Point defects in crystals that contain nitrogen: outward shift of the neighbours, maximum gap near the Fermi level and maximum shift of a host atom

For this exercise I calculated the outward shift of the neighbours, maximum gap near the Fermi level and maximum shift of a host atom of 12 point defects in crystals that contain nitrogen with PBE, running VASP 6.6.1, and collected the results in the table below.

| crystal | crystal structure | defect | mean outward shift of neighbours (Å) | max. gap near the Fermi level (eV) | max. shift of a host atom (Å) |
|---|---|---|---|---|---|
| YN | zinc blende | Y vacancy, cell of 31 atoms | 0.434 | 1.78 | 0.43 |
| Al5BN6 | R3 | B vacancy, cell of 47 atoms | 0.372 | 3.62 | 0.44 |
| AlGa2N3 | P3m1 | Al vacancy (site 2 of 2), cell of 35 atoms | 0.294 | 1.34 | 0.30 |
| Ga5InN6 | P3m1 | Ga vacancy (site 5 of 5), cell of 35 atoms | 0.268 | 0.27 | 0.28 |
| Sc6InN7 | Immm | Sc vacancy (site 3 of 3), cell of 27 atoms | 0.154 | 0.97 | 0.16 |
| AlGaInN3 | P3m1 | In-on-Ga antisite, −1.5% biaxial strain in the (0001) plane, cell of 24 atoms | 0.139 | 0.69 | 0.17 |
| Si2GeSn3N8 | Pm | Ge-on-Si antisite (site 2 of 2), cell of 28 atoms | 0.090 | 1.07 | 0.11 |
| Sc3InN4 | Pm-3m | In-on-Sc antisite, cell of 32 atoms | 0.056 | 0.61 | 0.09 |
| Al2GaN3 | P3m1 | N vacancy (site 5 of 6), cell of 47 atoms | -0.027 | 2.35 | 0.07 |
| Si3Ge3N8 | C2 | N vacancy (site 3 of 4), cell of 27 atoms | -0.039 | 1.11 | 0.28 |
| Sc2Al2InN5 | R3m | N-on-Sc antisite (site 1 of 2), cell of 40 atoms | -0.203 | 0.66 | 0.53 |
| SiGeN2O | Cm | O vacancy (next to 2 Ge), cell of 29 atoms | -0.263 | 2.90 | 0.29 |

Among these crystals, knowing the maximum gap near the Fermi level tells me little about the maximum shift of a host atom. No crystal in the table has a maximum shift of a host atom above that of the N-on-Sc antisite in Sc2Al2InN5 (0.53 Å) or below that of the N vacancy in Al2GaN3 (0.07 Å).